Computed bulk modulus, formation energy, Debye temperature and mean nearest-neighbour distance of crystals of space group Im-3m

Tabulated are calculated bulk modulus, formation energy, Debye temperature and mean nearest-neighbour distance (PET-OMAD-S, UPET) for 8 crystals of space group Im-3m.

```
crystal,bulk modulus (GPa),formation energy (eV/atom),elastic Debye temperature (K),mean nearest-neighbour distance (Å)
Al3Ru4Ge,210.76,-0.592,484,2.574
Al4RuOs3,227.98,-0.415,419,2.588
Ti3Ru4Si,225.38,-0.820,531,2.602
Li3ScPd4,90.31,-0.556,295,2.629
Cd7Pt3,89.17,-0.186,151,2.749
Y4Cu3Ir,87.81,-0.394,276,2.951
AgTe3,58.13,-0.022,184,3.014
InSb7,63.97,0.147,157,3.229
```

- A higher bulk modulus tends to go with a smaller mean nearest-neighbour distance.
- Al4RuOs3 and Al3Ru4Ge run against this trend. The bulk modulus of Al4RuOs3 is higher (227.98 GPa against 210.76 GPa), but its mean nearest-neighbour distance is larger (2.588 Å against 2.574 Å).
- Crystals that contain ruthenium (3 in total) average 221.37 GPa in bulk modulus, the others 77.88 GPa.
- Among these crystals, Al4RuOs3 shows the highest bulk modulus and AgTe3 the lowest, with 227.98 GPa and 58.13 GPa.